### On the Debye temperature and lattice parameter a of crystals of space group Fm-3m that contain oxygen

The following table gives calculated values of the Debye temperature and lattice parameter a for 12 crystals of space group Fm-3m that contain oxygen. All calculations were carried out with PET-OMat-S in UPET.

| crystal | elastic Debye temperature (K) | a (Å) |
|---|---|---|
| ZnWPb2O6 | 294 | 8.1125 |
| Sr2PdWO6 | 382 | 8.1894 |
| Ba2MnTeO6 | 417 | 8.3384 |
| La2MnCoO6 | 436 | 7.8122 |
| Ba2CaTeO6 | 437 | 8.5074 |
| Ba2YNbO6 | 478 | 8.5474 |
| Ca2CoWO6 | 488 | 7.9100 |
| Ba2TaAlO6 | 491 | 8.0537 |
| MnCo6O8 | 500 | 8.5499 |
| Sr2GaSbO6 | 535 | 7.9830 |
| Ca2NiMoO6 | 548 | 7.8246 |
| K2WSnO6 | 562 | 8.0894 |

Of all the crystals listed, MnCo6O8 had the largest lattice parameter a and La2MnCoO6 the smallest. No clear relation between the lattice parameter a and the Debye temperature appeared in this table. A similar lattice parameter a did not mean a similar Debye temperature. The crystals La2MnCoO6 and Ca2NiMoO6 had a lattice parameter a of 7.8122 Å and 7.8246 Å, but a Debye temperature of 436 K and 548 K.